### On the effective electron mass and lattice parameter a of crystals of space group P1 that contain sulfur

The table below lists the effective electron mass and lattice parameter a of 7 crystals of space group P1 that contain sulfur, as calculated with PBE in the unnamed plane-wave code.

| crystal | electron mass (mₑ) | a (Å) |
|---|---|---|
| Si3SnSe7S | 1.391 | 6.064 |
| SiSn3Se7S | 0.329 | 6.234 |
| AlGaIn2SeS5 | 0.073 | 6.439 |
| Ga2TeS2 | 0.228 | 6.729 |
| Ga4Te5S | 0.166 | 7.263 |
| Zn3Cd8HgSe10S2 | 0.061 | 8.196 |
| ZnCd4HgSe5S | 0.045 | 8.241 |

The lattice parameter a and the effective electron mass generally moved in opposite directions: a larger lattice parameter a mostly went with a smaller effective electron mass. One exception was Ga2TeS2, whose lattice parameter a of 6.729 Å was larger than the 6.439 Å of AlGaIn2SeS5, while its effective electron mass, 0.228 mₑ, was larger than that of AlGaIn2SeS5, 0.073 mₑ. Of the crystals in the table, ZnCd4HgSe5S had the largest lattice parameter a, at 8.241 Å, and Si3SnSe7S the smallest, at 6.064 Å.